Calculated outward shift of the neighbours and maximum shift of a host atom for magnesium vacancies

We calculated outward shift of the neighbours and maximum shift of a host atom for 7 magnesium vacancies with PET-OMat-S+D3(BJ), using UPET 0.3.1, and put the results in the table below.

```
crystal     crystal structure                                      defect  mean outward shift of neighbours (Å)  max. shift of a host atom (Å)
MgHgTe2                   R3m                Mg vacancy, cell of 27 atoms                                -0.328                          0.454
MgZnCd2Te4                I-4                Mg vacancy, cell of 31 atoms                                -0.307                          0.311
MgHgI4                 P2_1/m                Mg vacancy, cell of 23 atoms                                -0.267                          1.683
MgZn2S3                  P3m1  Mg vacancy (site 1 of 2), cell of 35 atoms                                -0.134                          0.138
MgZnSe2                P6_3mc                Mg vacancy, cell of 31 atoms                                -0.124                          0.209
Sr2MgWO6                 I4/m                Mg vacancy, cell of 39 atoms                                 0.069                          0.134
Mg4SiGeO8                P3m1  Mg vacancy (site 1 of 2), cell of 27 atoms                                 0.110                          0.135
```

The largest outward shift of the neighbours in the table belongs to the Mg vacancy in Mg4SiGeO8, at 0.110 Å, and the smallest to the Mg vacancy in MgHgTe2, at -0.328 Å. Maximum shift of a host atom and outward shift of the neighbours mostly pull in opposite directions in this table. The Mg vacancy in MgHgI4 and the Mg vacancy in MgHgTe2 don't follow the trend. The maximum shift of a host atom of the Mg vacancy in MgHgI4 is 1.683 Å, that of the Mg vacancy in MgHgTe2 0.454 Å, yet the Mg vacancy in MgHgI4 has the larger outward shift of the neighbours: -0.267 Å against -0.328 Å.